## Minimum direct gap and effective electron mass of single layers

The table below lists the minimum direct gap and effective electron mass of 9 single layers, all calculated with PBE in VASP 6.6.1.

| crystal | minimum direct gap (eV) | electron mass (mₑ) |
|---|---|---|
| TiSn2S6 | 0.956 | 0.824 |
| SnPS3 | 1.761 | 0.661 |
| YInS2Cl2 | 2.926 | 0.576 |
| Hf2SnSeS5 | 1.268 | 0.457 |
| PbCl2 | 3.674 | 0.449 |
| LaSnSbTe4 | 0.699 | 0.320 |
| YSnSbTe4 | 0.615 | 0.230 |
| ScSnSbTe4 | 0.616 | 0.201 |
| GaBi2SbTe6 | 0.645 | 0.143 |

Among these crystals, GaBi2SbTe6 has the smallest effective electron mass, 0.143 mₑ, while TiSn2S6 has the largest effective electron mass, 0.824 mₑ. Crystals with a larger effective electron mass tend to have a larger minimum direct gap as well, though this is not a strict rule. An example that breaks the trend is TiSn2S6, which has a larger effective electron mass than PbCl2 (0.824 mₑ and 0.449 mₑ) but a minimum direct gap that is smaller (0.956 eV and 3.674 eV).